For 7 crystals of space group R-3m that contain nitrogen, the band gaps were computed at the revPBE level in Quantum ESPRESSO and are listed here. The structures used here had been relaxed beforehand with PBEsol. We did not compute the mean atomic mass. It was obtained from the chemical formula.

| crystal | band gap (eV) | mean atomic mass (u) |
|---|---|---|
| Zr3Hf2N5 | 0.000 | 70.1 |
| HfNb3N4 | 0.000 | 64.2 |
| ScInN2 | 1.936 | 46.9 |
| NbCrN2 | 0.000 | 43.2 |
| Y2Al3N5 | 0.668 | 32.9 |
| Si5GeN8 | 2.569 | 23.2 |
| Li5NCl2 | 2.151 | 15.0 |

In most cases, the crystals with the higher mean atomic mass showed the smaller band gap. Comparing ScInN2 with NbCrN2 gave an exception. ScInN2 had a higher mean atomic mass, 46.9 u against 43.2 u, and still a band gap that was larger, 1.936 eV against 0.000 eV.